### Crystals that contain niobium and their transverse speed of sound, minimum optical phonon frequency and shear modulus

The following table gathers calculated transverse speed of sound, minimum optical phonon frequency and shear modulus for 10 crystals that contain niobium. The calculations were performed in UPET at the PET-OMat-S level.

| crystal | structure | transverse speed of sound (km/s) | min. optical phonon at Γ (cm⁻¹) | shear modulus (GPa) |
|---|---|---|---|---|
| NbSi2 | I4/mmm | 4.27 | 239.16 | 101.22 |
| TaNbMo2P4 | Imm2 | 3.99 | 155.87 | 127.64 |
| Ti3Ta2NbC6 | C2/m | 4.56 | 119.77 | 179.14 |
| NbW2Si5Sn | Cm | 3.79 | 113.06 | 126.45 |
| TaNbN2 | Pm | 3.96 | 106.24 | 168.58 |
| Nb3AlCuMo3 | Pmm2 | 2.63 | 69.31 | 57.99 |
| NbW2Mo3 | Cmm2 | 2.88 | 66.80 | 105.70 |
| NbAlCoNi | Pmmm | 2.71 | -58.14 | 53.95 |
| TaNbSi2 | Pmmm | 2.98 | -98.47 | 76.18 |
| TaNbP2 | P4/mmm | 2.93 | -157.62 | 73.08 |

- Taken as a whole, the table shows the transverse speed of sound increasing with the minimum optical phonon frequency, albeit not in every case.
- Compare Nb3AlCuMo3 with TaNbSi2: the minimum optical phonon frequency is higher for Nb3AlCuMo3 (69.31 cm⁻¹, against -98.47 cm⁻¹), whereas the transverse speed of sound is lower (2.63 km/s, against 2.98 km/s).
- Another case of this kind concerns NbAlCoNi and TaNbP2. Although the minimum optical phonon frequency of NbAlCoNi is higher (-58.14 cm⁻¹, as opposed to -157.62 cm⁻¹ for TaNbP2), its transverse speed of sound is lower, namely 2.71 km/s against 2.93 km/s.

As is customary, imaginary phonon frequencies appear in the table as negative numbers. Any such value indicates that the structure in question is not stable as it stands.